The numbers below are calculated, not measured: Young's modulus, Poisson's ratio and mean nearest-neighbour distance for 15 crystals of space group P-6m2, obtained with PET-OMAD-S in UPET.

\begin{tabular}{lrrr}
\hline
crystal & Young's modulus (GPa) & Poisson's ratio & mean nearest-neighbour distance (Å) \\
\hline
HfNbV2N4 & 396.4 & 0.274 & 2.10 \\
MgMoN2 & 252.5 & 0.311 & 2.11 \\
NbVN2 & 512.7 & 0.220 & 2.11 \\
Sc7GaN8 & 194.2 & 0.304 & 2.12 \\
TiTaN2 & 436.8 & 0.238 & 2.17 \\
Zr2HfNbN4 & 357.4 & 0.261 & 2.23 \\
Y5GaN6 & 117.8 & 0.352 & 2.25 \\
Y7GaN8 & 123.0 & 0.346 & 2.26 \\
Ta6AlSnC4 & 239.5 & 0.306 & 2.30 \\
Cu3AuSn4 & 87.9 & 0.327 & 2.60 \\
OsRe7 & 368.8 & 0.318 & 2.72 \\
ZnHgPd6 & 108.4 & 0.396 & 2.74 \\
InAu2Sn & 61.4 & 0.380 & 2.80 \\
ScTi7 & 101.8 & 0.327 & 2.86 \\
Mg7Zn & 50.8 & 0.281 & 3.07 \\
\hline
\end{tabular}

There is a general tendency for the Young's modulus to be lower when the mean nearest-neighbour distance is larger, but it is a tendency, not a strict rule. For OsRe7 and Sc7GaN8, the mean nearest-neighbour distance is 2.72 Å and 2.12 Å, and the Young's modulus is 368.8 GPa and 194.2 GPa. Here the crystal with the larger mean nearest-neighbour distance has the higher Young's modulus, against the tendency. Likewise, TiTaN2 does not follow the pattern when compared with MgMoN2. Its mean nearest-neighbour distance is larger, at 2.17 Å against 2.11 Å, while its Young's modulus, at 436.8 GPa, is higher than that of MgMoN2, which is 252.5 GPa. The highest Young's modulus in the table belongs to NbVN2 (512.7 GPa). The lowest belongs to Mg7Zn (50.8 GPa).